Band gaps for a set of crystals of space group Pm

For 8 crystals of space group Pm we tabulate the band gaps. These are computed results, obtained with HSE03 using the unnamed code. Structural relaxation was carried out earlier with PBE and not repeated for these calculations. The column of mean atomic masses needs no calculation, since it comes straight from the formula.

```
crystal        mean atomic mass (u)  band gap (eV)
Al7Ga2InP10                   37.64          2.022
BaZnSeO                       74.42          1.732
AlGaIn3P5                     59.60          1.403
Ba4Zn3CdSe4O4                 77.36          1.339
Ba4ZnCd3Se4O4                 83.24          1.285
Ba2ZnCdSe2O2                  80.30          1.201
Hg5PbS6                      116.88          0.756
CdHg5S6                      108.98          0.402
```

As a general trend, a crystal with a larger band gap tends to have a lower mean atomic mass. Compare BaZnSeO with AlGaIn3P5. The band gap is 1.732 eV for BaZnSeO and 1.403 eV for AlGaIn3P5, so BaZnSeO has the larger band gap, but its mean atomic mass is higher: 74.42 u against 59.60 u. Of the crystals listed, Al7Ga2InP10 has the largest band gap (2.022 eV) and CdHg5S6 the smallest (0.402 eV).